**The density and volume per atom of crystals of space group P3m1**

The table lists the density and volume per atom of 14 crystals of space group P3m1, calculated with r2SCAN+rVV10 in VASP 6.6.1. The mean atomic mass comes from the formula, not from the calculations.

```
crystal        mean atomic mass (u)  density (g/cm³)  volume per atom (Å³)
Si6GeC5                          25             3.40                12.244
Sn2SeS3                          69             4.78                23.866
In2B4PN5                         31             4.60                11.245
AlGa2SbAs2                       73             4.94                24.555
Ti2TeSe3                         77             5.32                23.929
TiSi2C3                          23             3.65                10.634
Zr2Ge2SnC                        76             5.86                21.657
Zr2Te3Se                        107             5.98                29.812
Si4Ge3Sn2C3                      50             4.81                17.383
In3B3PN5                         40             5.81                11.387
Si7Sn                            39             3.03                21.632
TaMo2Te4Se2                     116             7.61                25.257
InCu2Pd2SnBi2                   124            10.09                20.390
Si4GeSn2C5                       40             4.84                13.790
```

A larger volume per atom mostly goes with a higher mean atomic mass. An exception is AlGa2SbAs2: its volume per atom is larger than that of InCu2Pd2SnBi2 (24.555 Å³ against 20.390 Å³), yet its mean atomic mass is lower (73 u against 124 u).

The 4 crystals that contain selenium have a mean volume per atom of 25.716 Å³, the others one of 16.492 Å³. At the extremes of volume per atom stand Zr2Te3Se with 29.812 Å³ and TiSi2C3 with 10.634 Å³.